## Density, Poisson's ratio and Young's modulus of crystals of space group Cmmm

The values of density, Poisson's ratio and Young's modulus shown here for 14 crystals of space group Cmmm were obtained from calculations with PET-MAD-S 1.6, run in UPET.

```
crystal	density (g/cm³)	Poisson's ratio	Young's modulus (GPa)
Ti2Nb2CN3	6.70	0.288	354.46
Ta3NbC4	12.74	0.268	345.17
VMoGe4	8.26	0.154	311.01
ZrHf2NbN4	10.72	0.293	283.94
NbMo3	9.71	0.283	214.61
TiMo3	8.79	0.302	199.89
Nb2WMo	11.46	0.324	168.41
CaZnCu4	6.58	0.299	106.89
Cd6Te5Se	7.03	0.280	66.77
GaIn3Te4	6.58	0.297	46.43
InAg2Sn	8.90	0.395	37.94
Rb2YTe2F	4.43	0.335	35.69
CsPbCl2F	4.58	0.284	29.92
RbKSr2Cl6	2.53	0.307	26.86
```

Crystals with a higher density tend to have a higher Young's modulus as well, though not in every case. The tendency does not hold for Nb2WMo and Ti2Nb2CN3. Although the density of Nb2WMo is higher (11.46 g/cm³ compared with 6.70 g/cm³), its Young's modulus of 168.41 GPa is lower than the 354.46 GPa of Ti2Nb2CN3. The comparison of InAg2Sn with CaZnCu4 also runs against the tendency. The density of InAg2Sn is higher (8.90 g/cm³ versus 6.58 g/cm³), but its Young's modulus is lower (37.94 GPa versus 106.89 GPa).